The table below lists the distance to the site's neighbours and change in volume per atom of 11 point defects in crystals that contain arsenic, calculated with PBEsol in the unnamed code.

```
crystal     crystal structure                      defect  mean distance to neighbours (Å)  change in volume (%)
SrCd2AsP                 P4mm  Ga-doped, cell of 30 atoms                           2.8651                  -0.5
In7SbAs6                I-4m2                    14.3% Sn                           2.7428                   1.9
Al3Sb2As                 P3m1                      25% Te                           2.6949                   2.5
TaNbAsP                  Imm2  Ge-doped, cell of 36 atoms                           2.5993                   0.1
CdSiAs2                 I-42d  Se-doped, cell of 32 atoms                           2.5966                   0.8
InAs              zinc blende  Hf-doped, cell of 54 atoms                           2.5888                   0.3
MgSnAs2                   R3m  Ge-doped, cell of 28 atoms                           2.5868                   0.5
AlIn3BiAs3               Amm2  Si-doped, cell of 32 atoms                           2.5236                  -2.5
ZnSnAs2                 I-42d   P-doped, cell of 32 atoms                           2.4578                  -0.7
CuAsS                    Pnma   N-doped, cell of 24 atoms                           1.9175                  -3.7
CsKAs2F12                 P-1                      25% Si                           1.6916                  -0.8
```

The smallest distance to the site's neighbours is obtained for CsKAs2F12 with 25% Si (1.6916 Å) and the largest distance to the site's neighbours for Ga-doped SrCd2AsP (2.8651 Å). A larger change in volume per atom mostly goes together with a larger distance to the site's neighbours in this table. Exceptions exist, such as Se-doped CdSiAs2 compared with Ga-doped SrCd2AsP. The change in volume per atom of Se-doped CdSiAs2 (0.8 %) is larger than that of Ga-doped SrCd2AsP (-0.5 %), but its distance to the site's neighbours (2.5966 Å) is smaller than 2.8651 Å.